For 8 crystals of four elements, we calculated the formation energy and mean nearest-neighbour distance with PBEsol, using VASP. The results are collected in the table below. The mean atomic mass is not produced by the calculations but is fixed by the formula.

| crystal | structure | mean atomic mass (u) | formation energy (eV/atom) | mean nearest-neighbour distance (Å) |
|---|---|---|---|---|
| SrLaAlO4 | I4mm | 45.36 | -3.289 | 2.08 |
| Hg2Pb2SeS3 | P3m1 | 123.84 | -0.236 | 2.66 |
| ErScP2O8 | I-4m2 | 33.51 | -2.988 | 1.66 |
| Fe2Ni2PdPt3 | Pmm2 | 115.09 | -0.142 | 2.59 |
| Sc2In2N3F3 | C2 | 41.86 | -1.798 | 2.08 |
| LaMg2TaN4 | I-4m2 | 53.06 | -1.075 | 2.18 |
| In6SbAs4P | P3m1 | 95.11 | -0.157 | 2.63 |
| CsPbBrCl2 | P4/mmm | 98.18 | -1.489 | 3.07 |

The formation energy is highest for Fe2Ni2PdPt3 (-0.142 eV/atom) and lowest for SrLaAlO4 (-3.289 eV/atom). The mean atomic mass and the formation energy largely go together in this set: a higher mean atomic mass usually comes with a higher formation energy. Compare SrLaAlO4 and ErScP2O8. SrLaAlO4 has the higher mean atomic mass, 45.36 u against 33.51 u, yet the formation energy of SrLaAlO4, at -3.289 eV/atom, is lower than the -2.988 eV/atom of ErScP2O8.